Below are 6 films with (100) faces. Their work function and density of states near the Fermi level come from calculations with BLYP in VASP 6.6.1. Before these calculations, the structures had been relaxed with a different method, PBEsol.

| crystal | crystal structure | film | work function (eV) | DOS within 0.2 eV of the Fermi level (states/eV per atom) |
|---|---|---|---|---|
| Cu2GeSe2S(100) | Imm2 | 11.7 Å | 4.916 | 0.4 |
| TlCu2Se2(100) | I4/mmm | 5.7 Å | 4.900 | 0.5 |
| HfPtGe2(100) | Pmn2_1 | 7.6 Å | 4.062 | 0.6 |
| LaRu2Si2(100) | I4/mmm | 4.2 Å | 3.824 | 0.8 |
| TaNb3N4(100) | Imm2 | 7.4 Å | 3.721 | 0.5 |
| ScTaAl2(100) | Pmn2_1 | 5.7 Å | 3.149 | 0.9 |

Of all the crystals, Cu2GeSe2S(100) has the largest work function (4.916 eV). ScTaAl2(100) has the smallest work function (3.149 eV). In most cases, a higher density of states near the Fermi level goes with a smaller work function. There may be exceptions. HfPtGe2(100) does not fit the trend when compared with TaNb3N4(100). It has the higher density of states near the Fermi level of the two (0.6 states/eV per atom and 0.5 states/eV per atom). However, its work function is larger (4.062 eV and 3.721 eV).